Ionisation energy and electron affinity of films that contain indium

What follows is a table of 11 films that contain indium with their ionisation energy and electron affinity. None of the values is measured. All were calculated at the WC level using SIESTA 5.4.2. The crystal structures were relaxed beforehand with PBEsol.

```
crystal,crystal structure,film,ionisation energy (eV),electron affinity (eV)
AlInO3(100),C2/m,18.9 Å,6.728,4.285
Ga2InN3(100),Cmc2_1,14.9 Å,6.035,4.785
GaInN2(11-20),P3m1,6.7 Å,5.471,4.450
In2PN(110),Pmc2_1,6.6 Å,5.171,4.097
AlIn2As3(010),Imm2,6.3 Å,4.951,4.524
GaIn4As5(11-20),R3m,8.5 Å,4.916,3.896
GaIn4Sb5(100),Imm2,9.1 Å,4.473,3.734
InTe(101),I4/mcm,8.1 Å,4.164,3.990
Sc3In2N5(110),C2/m,9.1 Å,3.719,2.970
YInN2(001),I4_1/amd,9.3 Å,3.623,3.594
Sc3InN4(11-20),R-3m,8.0 Å,3.434,2.978
```

As a rule, though not a strict one, the crystals with a larger electron affinity are also those with a higher ionisation energy. One exception is AlIn2As3(010) compared with AlInO3(100). Although the electron affinity of AlIn2As3(010) is larger, at 4.524 eV against 4.285 eV, its ionisation energy of 4.951 eV is lower than the 6.728 eV of AlInO3(100). Of all the crystals listed, Ga2InN3(100) has the largest electron affinity (4.785 eV) and Sc3In2N5(110) the smallest (2.970 eV).